## Crystals of two elements and their computed density of states near the Fermi level and Fermi velocity

For 12 crystals of two elements, we calculated density of states near the Fermi level and Fermi velocity with AM05 as implemented in Elk, and the results are collected below. Before these calculations, the crystal structures were relaxed with a different method, PBEsol. The mean atomic mass in the table is not a calculated result: it follows directly from the chemical formula.

| crystal | DOS within 0.2 eV of the Fermi level (states/eV per atom) | mean atomic mass (u) | mean Fermi velocity (×10⁵ m/s) |
|---|---|---|---|
| CuGe2 (I4/mmm) | 0.40 | 69.6 | 9.626 |
| ScSe (rock salt) | 0.59 | 62.0 | 6.670 |
| Sc2C (CdI2 type) | 0.89 | 34.0 | 2.160 |
| SnAs (rock salt) | 0.31 | 96.8 | 15.077 |
| AlSb (rock salt) | 0.56 | 74.4 | 8.868 |
| AlCu (CsCl type) | 0.32 | 45.3 | 8.745 |
| LiSi (Fd-3m) | 0.43 | 17.5 | 6.371 |
| BaSi2 (P6/mmm) | 0.59 | 64.5 | 5.514 |
| TaW (CsCl type) | 0.69 | 182.4 | 7.079 |
| WMo (CsCl type) | 0.52 | 139.9 | 6.407 |
| CuO (P4_2/mmc) | 0.56 | 39.8 | 2.955 |
| MoN (rock salt) | 0.82 | 55.0 | 6.220 |

Looking at the Fermi velocity, SnAs sits at the top with 15.077 ×10⁵ m/s, while Sc2C is at the bottom with 2.160 ×10⁵ m/s. As a rule, crystals with a higher density of states near the Fermi level here have a lower Fermi velocity, though not every pair follows it. The tendency does not hold for TaW and CuO. The density of states near the Fermi level is 0.69 states/eV per atom for TaW and 0.56 states/eV per atom for CuO, while the Fermi velocity is 7.079 ×10⁵ m/s and 2.955 ×10⁵ m/s respectively, so the Fermi velocity of TaW is higher.